**Table of density and volume per atom for crystals of space group P4/nmm**

The following table holds calculated density and volume per atom for 17 crystals of space group P4/nmm. The calculations used PET-OMAD-S and were run in UPET.

| crystal | density (g/cm³) | volume per atom (Å³) |
|---|---|---|
| CsMgBi | 5.4 | 37.278 |
| RbMgBi | 5.0 | 35.026 |
| KMgBi | 4.6 | 32.907 |
| SrSnP | 4.7 | 27.720 |
| NaMgAs | 3.0 | 22.777 |
| BaClF | 4.7 | 22.687 |
| SiSnSe | 5.8 | 21.708 |
| CaZnSbF | 5.3 | 19.387 |
| TiCd | 7.3 | 18.173 |
| MgPbO2 | 6.1 | 17.826 |
| AgAu | 15.1 | 16.765 |
| AlAg | 6.9 | 16.201 |
| TaPd | 14.8 | 16.128 |
| CoAg2Sn | 10.2 | 15.959 |
| ZrVSi | 5.9 | 15.927 |
| AuPd | 16.0 | 15.710 |
| CuW | 14.8 | 13.862 |

As a tendency, the density is lower in those crystals whose volume per atom is larger. CsMgBi and NaMgAs go against this tendency: CsMgBi has the larger volume per atom of the two (37.278 Å³ against 22.777 Å³), yet its density, 5.4 g/cm³, is higher than that of NaMgAs, 3.0 g/cm³.

Although CsMgBi has the larger volume per atom, it is the denser of the two because its atoms are heavier on average: 122.1 u against 40.7 u for NaMgAs. No crystal here exceeds AuPd in density, and none falls below NaMgAs.